The table below lists the mean nearest-neighbour distance, density and minimum direct gap of 8 crystals of space group R3m that contain nitrogen, calculated with PBEsol in Quantum ESPRESSO 7.5.

| crystal | mean nearest-neighbour distance (Å) | density (g/cm³) | minimum direct gap (eV) |
|---|---|---|---|
| KNO3 | 1.563 | 2.21 | 3.0 |
| CuTeCN | 1.569 | 3.94 | 1.5 |
| Sc5B2N7 | 1.863 | 3.43 | 2.0 |
| AlB4P4N | 1.877 | 3.00 | 1.9 |
| Al2GaInN4 | 1.926 | 5.15 | 1.0 |
| YGaN2 | 2.029 | 5.30 | 1.4 |
| ScAl2GaN4 | 2.082 | 5.02 | 2.3 |
| BaSrNCl | 2.762 | 4.64 | 1.5 |

- Ordering the crystals by minimum direct gap shows that the density mostly runs the other way. Those with a larger minimum direct gap usually have a lower density.
- The trend does not hold for all pairs. The minimum direct gap of ScAl2GaN4 is larger than that of CuTeCN (2.3 eV against 1.5 eV), but its density is higher (5.02 g/cm³ against 3.94 g/cm³).
- Taken as a group, the 3 crystals that contain gallium have a mean density of 5.16 g/cm³, against 3.44 g/cm³ for the rest of the table.

Not all of these crystals need exist in practice. Calculations of this kind cannot show whether they can be made, and some exist only on paper.